For 9 crystals of space group Pm-3m, the table gives the maximum zone-centre phonon frequency without LO shift, Drude plasma energy and minimum optical phonon frequency as obtained from PBEsol calculations carried out with the unnamed code.

| crystal | max. phonon at Γ, no LO shift (cm⁻¹) | Drude plasma energy (eV) | min. optical phonon at Γ (cm⁻¹) |
|---|---|---|---|
| Sc3AlO | 506 | 3.71 | 232 |
| Sc4O | 341 | 3.81 | 214 |
| Y4O | 273 | 3.78 | 146 |
| Y3MgN | 348 | 2.63 | 119 |
| La3YO | 292 | 4.16 | 91 |
| Sr3MgO | 194 | 2.89 | 89 |
| La3YN | 232 | 4.26 | 78 |
| Sr3GaO | 241 | 2.78 | 73 |
| Ba3GaO | 164 | 3.43 | 14 |

For these crystals, the minimum optical phonon frequency and the Drude plasma energy appear to be unrelated. Of the crystals listed, La3YN has the highest Drude plasma energy, 4.26 eV, and Y3MgN the lowest, 2.63 eV.